Density, effective electron mass and mean nearest-neighbour distance in crystals of four elements

The table below lists the density, effective electron mass and mean nearest-neighbour distance of 8 crystals of four elements. I calculated all values with PBEsol in VASP.

| crystal | structure | density (g/cm³) | electron mass (mₑ) | mean nearest-neighbour distance (Å) |
|---|---|---|---|---|
| Rb2Al2Sb2O7 | P-3m1 | 4.11 | 0.7 | 1.99 |
| Zn5CdTe2S4 | Cm | 5.02 | 0.1 | 2.39 |
| Zn3Cd5Se4S4 | Cm | 5.15 | 0.1 | 2.47 |
| BaSrTi2O6 | Pmma | 5.65 | 0.5 | 2.12 |
| Li2BiPO6 | R3 | 5.67 | 0.5 | 1.83 |
| YTi2AuO6 | Pmn2_1 | 6.77 | 2.1 | 1.94 |
| Ba3HfSn2O9 | Cmmm | 7.58 | 0.3 | 2.24 |
| Ta4Fe4BiSb3 | P-43m | 12.19 | 0.3 | 2.55 |

The mean nearest-neighbour distance tells me little about the density here. The two do not seem to be related in any clear way. If I sort the table by density, Ta4Fe4BiSb3 comes out on top at 12.19 g/cm³ and Rb2Al2Sb2O7 at the bottom at 4.11 g/cm³.